For 14 crystals of space group P1, the band gap, effective electron mass and volume per atom were calculated with PBEsol, using VASP 6.6.1, and are collected in the table that follows.

<table>
<tr><th>crystal</th><th>band gap (eV)</th><th>electron mass (mₑ)</th><th>volume per atom (Å³)</th></tr>
<tr><td>Rb2Au2ICl5</td><td>0.394</td><td>0.152</td><td>30.3</td></tr>
<tr><td>Sn4Se7S</td><td>1.052</td><td>0.170</td><td>30.0</td></tr>
<tr><td>Rb2ZnCdH4I6O2</td><td>2.675</td><td>0.312</td><td>29.1</td></tr>
<tr><td>In2CdSe3S</td><td>0.968</td><td>0.115</td><td>27.5</td></tr>
<tr><td>GaIn3S6</td><td>1.122</td><td>0.196</td><td>24.8</td></tr>
<tr><td>Na4ZrSnSe6</td><td>0.638</td><td>0.319</td><td>24.5</td></tr>
<tr><td>ZrHfSiO6</td><td>4.732</td><td>0.597</td><td>20.3</td></tr>
<tr><td>Li4SiGeS6</td><td>2.605</td><td>1.235</td><td>19.5</td></tr>
<tr><td>BaSrCd2As4O14</td><td>2.523</td><td>0.368</td><td>14.2</td></tr>
<tr><td>ScGaSiGeO7</td><td>3.838</td><td>0.438</td><td>11.3</td></tr>
<tr><td>Sc4AlGa2BN8</td><td>1.422</td><td>1.027</td><td>10.7</td></tr>
<tr><td>Zn4Si3GeN8</td><td>3.064</td><td>0.297</td><td>10.5</td></tr>
<tr><td>Al5In3O12</td><td>2.862</td><td>0.299</td><td>9.5</td></tr>
<tr><td>Al3InB2N6</td><td>3.139</td><td>0.420</td><td>9.3</td></tr>
</table>

The volume per atom ranges from 9.3 Å³ for Al3InB2N6 to 30.3 Å³ for Rb2Au2ICl5. A larger volume per atom is generally accompanied by a smaller band gap in this table.

One exception is ZrHfSiO6. Its volume per atom of 20.3 Å³ exceeds the 10.7 Å³ of Sc4AlGa2BN8, while its band gap, at 4.732 eV, is larger than that of Sc4AlGa2BN8, at 1.422 eV. Consider, too, Rb2ZnCdH4I6O2 and Na4ZrSnSe6. Here Rb2ZnCdH4I6O2 has the larger volume per atom, 29.1 Å³ against 24.5 Å³, while its band gap of 2.675 eV is larger than that of Na4ZrSnSe6 (0.638 eV). For the 3 crystals that contain aluminium, the mean volume per atom amounts to 9.8 Å³, compared with 22.0 Å³ for the remainder of the table.